Crystals that contain barium compared by mean nearest-neighbour distance, effective electron mass and band gap

This table summarises the mean nearest-neighbour distance, effective electron mass and band gap of 12 crystals that contain barium. The values are not measured but were calculated with PBE in VASP 6.6.1.

```json
[
  {"crystal": "BaCaF4 (R-3m)", "mean nearest-neighbour distance (Å)": 2.447, "electron mass (mₑ)": 0.53, "band gap (eV)": 6.289},
  {"crystal": "BaSrCl4 (P4/mmm)", "mean nearest-neighbour distance (Å)": 3.096, "electron mass (mₑ)": 0.48, "band gap (eV)": 5.147},
  {"crystal": "Ba3MgZn2B3O9F3 (R3)", "mean nearest-neighbour distance (Å)": 1.770, "electron mass (mₑ)": 0.49, "band gap (eV)": 3.760},
  {"crystal": "Ba2SrHf3O9 (P4/mmm)", "mean nearest-neighbour distance (Å)": 2.255, "electron mass (mₑ)": 0.48, "band gap (eV)": 3.594},
  {"crystal": "BaCaZrTiO6 (F-43m)", "mean nearest-neighbour distance (Å)": 2.168, "electron mass (mₑ)": 0.63, "band gap (eV)": 2.384},
  {"crystal": "Ba4CaO5 (I4/mmm)", "mean nearest-neighbour distance (Å)": 2.571, "electron mass (mₑ)": 0.52, "band gap (eV)": 2.124},
  {"crystal": "Ba4ZrHfSn2O12 (I4/mmm)", "mean nearest-neighbour distance (Å)": 2.266, "electron mass (mₑ)": 0.30, "band gap (eV)": 1.933},
  {"crystal": "Ba4PbO5 (I4/mmm)", "mean nearest-neighbour distance (Å)": 2.699, "electron mass (mₑ)": 0.29, "band gap (eV)": 1.235},
  {"crystal": "BaSrMg4P4 (P-3m1)", "mean nearest-neighbour distance (Å)": 2.745, "electron mass (mₑ)": 0.51, "band gap (eV)": 1.179},
  {"crystal": "BaSr2Sn3O9 (Cmmm)", "mean nearest-neighbour distance (Å)": 2.225, "electron mass (mₑ)": 0.16, "band gap (eV)": 0.774},
  {"crystal": "BaMnSbF (P4/nmm)", "mean nearest-neighbour distance (Å)": 2.700, "electron mass (mₑ)": 3.05, "band gap (eV)": 0.587},
  {"crystal": "Ba2ZnN2 (I4/mmm)", "mean nearest-neighbour distance (Å)": 2.154, "electron mass (mₑ)": 0.78, "band gap (eV)": 0.545}
]
```

Within this set, the largest band gap belongs to BaCaF4 (6.289 eV), while the smallest band gap is found for Ba2ZnN2 (0.545 eV). The table offers no clear connection between the band gap of a crystal and its effective electron mass.